The table below gives the density, minimum direct gap and formation energy for 6 crystals that contain lead. All values were obtained from PBE calculations carried out in ABINIT.

```
crystal                     density (g/cm³)  minimum direct gap (eV)  formation energy (eV/atom)
TiSnPb2O6 (Pmm2)                      7.556                    1.924                      −1.805
TiAl2PbO6 (I-42m)                     6.475                    1.489                      −2.323
CdPbS2 (P3m1)                         5.188                    1.898                      −0.491
Si5PbC6 (P3m1)                        4.964                    0.941                       0.168
CsPbBr3 (cubic perovskite)            4.433                    1.796                      −1.396
Cs2SnPbI6 (P4/mmm)                    4.373                    0.872                      −1.107
```

Of all entries, the density is highest for TiSnPb2O6, at 7.556 g/cm³, and lowest for Cs2SnPbI6, at 4.373 g/cm³. A higher density is, for most of the crystals, accompanied by a larger minimum direct gap. For TiAl2PbO6 and CdPbS2 the trend is reversed: TiAl2PbO6 has the higher density of the two (6.475 g/cm³ against 5.188 g/cm³), while its minimum direct gap is smaller (1.489 eV against 1.898 eV). CsPbBr3 and Cs2SnPbI6 have nearly the same density (4.433 g/cm³ and 4.373 g/cm³) but clearly different values of the minimum direct gap (1.796 eV and 0.872 eV).